Work function and density of states near the Fermi level of films that contain germanium

This table covers 8 films that contain germanium. For each crystal it gives the work function and density of states near the Fermi level. The values come from calculations with PBE, run in CP2K 2026.2. The geometries come from an earlier relaxation with PBEsol, a separate method.

| crystal | crystal structure | film | work function (eV) | DOS within 0.2 eV of the Fermi level (states/eV per atom) |
|---|---|---|---|---|
| YCo2Ge2(100) | I4/mmm | 5.9 Å | 3.98 | 0.9 |
| TiSiGe(110) | F222 | 8.4 Å | 4.01 | 0.6 |
| PtGe4(101) | P4/nbm | 5.7 Å | 4.30 | 0.4 |
| Ta3Si2Ge4(001) | C222 | 20.0 Å | 4.52 | 0.6 |
| CoNiSiGe(001) | P2_1 | 9.0 Å | 4.60 | 0.7 |
| PdPtGe2(010) | P2_1/m | 7.3 Å | 4.61 | 0.4 |
| MoGe2(100) | Pnma | 12.6 Å | 4.79 | 0.5 |
| Si4GeC(010) | Imm2 | 7.2 Å | 4.94 | 0.2 |

The work function ranges from 3.98 eV for YCo2Ge2(100) to 4.94 eV for Si4GeC(010). In most cases, the crystal with the larger work function has the lower density of states near the Fermi level. Compare CoNiSiGe(001) with PtGe4(101). The work function is larger for CoNiSiGe(001) (4.60 eV against 4.30 eV). The density of states near the Fermi level is higher for CoNiSiGe(001) (0.7 states/eV per atom against 0.4 states/eV per atom). This runs against the tendency. CoNiSiGe(001) and PdPtGe2(010) have nearly the same work function, 4.60 eV and 4.61 eV. Their density of states near the Fermi level differs clearly, with 0.7 states/eV per atom against 0.4 states/eV per atom.